Band gap on the k-point mesh and maximum atomic spin moment of crystals of space group C2/c

For 8 crystals of space group C2/c I calculated the band gap on the k-point mesh and maximum atomic spin moment with r2SCAN, running the calculations in VASP. The table lists the results. The geometries were relaxed with PBE+U in a separate step before I ran these calculations. Gaps under 0.1 eV are given as zero.

```
crystal     gap on the k-point mesh (eV)  max. spin moment of an atom (μB)
K2VOF5                               3.1                              0.00
NaVPO4                               2.0                              2.60
NaCrMo2O8                            1.8                              2.81
KCoGe2O6                             1.1                              3.03
BaCr2Ga2O7                           1.0                              2.87
MnCr2FeO6                            0.5                              4.04
Ba3NiRuO6                            0.5                              1.59
Li4VReO6                             0.0                              1.73
```

Knowing the maximum atomic spin moment of a crystal in this table tells little about its band gap on the k-point mesh. I split the table into the 3 crystals that contain chromium and the others. The mean maximum atomic spin moment is 3.24 μB for the first group and 1.79 μB for the second. I find the largest maximum atomic spin moment for MnCr2FeO6 (4.04 μB) and the smallest maximum atomic spin moment for K2VOF5 (0.00 μB).